The table lists electron affinity and ionisation energy for 11 sheets that contain bismuth. All values were calculated with r2SCAN in the unnamed plane-wave code.

```
crystal       electron affinity (eV)  ionisation energy (eV)
Bi2Sb2Te3S3                    4.643                     5.5
Bi2Sb4TeSe8                    4.896                     5.7
BiBrO                          4.747                     7.6
BiSbTe2Se                      4.402                     5.3
CaBiS2F                        4.067                     5.1
InBiSe3                        5.855                     6.2
Bi2Sb2Te4SeS                   4.378                     5.4
Bi3SbTe6                       4.527                     5.5
Bi2Sb4Se9                      4.943                     5.7
BaCaBi2S4F2                    4.245                     5.4
Bi2Se3                         4.370                     5.8
```

At 7.6 eV, the ionisation energy of BiBrO is the highest in the table. The lowest is that of CaBiS2F, at 5.1 eV. A higher ionisation energy mostly goes with a larger electron affinity here. Compare Bi2Se3 (ionisation energy 5.8 eV, electron affinity 4.370 eV) with Bi2Sb2Te3S3 (ionisation energy 5.5 eV, electron affinity 4.643 eV). Bi2Se3 has the higher ionisation energy, yet the smaller electron affinity. The tendency is also broken by BiBrO and Bi2Sb4Se9. The ionisation energy of BiBrO is higher than that of Bi2Sb4Se9 (7.6 eV compared with 5.7 eV), yet BiBrO shows a smaller electron affinity (4.747 eV compared with 4.943 eV). The 4 crystals that contain sulfur have a mean ionisation energy of 5.3 eV, the others a mean of 6.0 eV.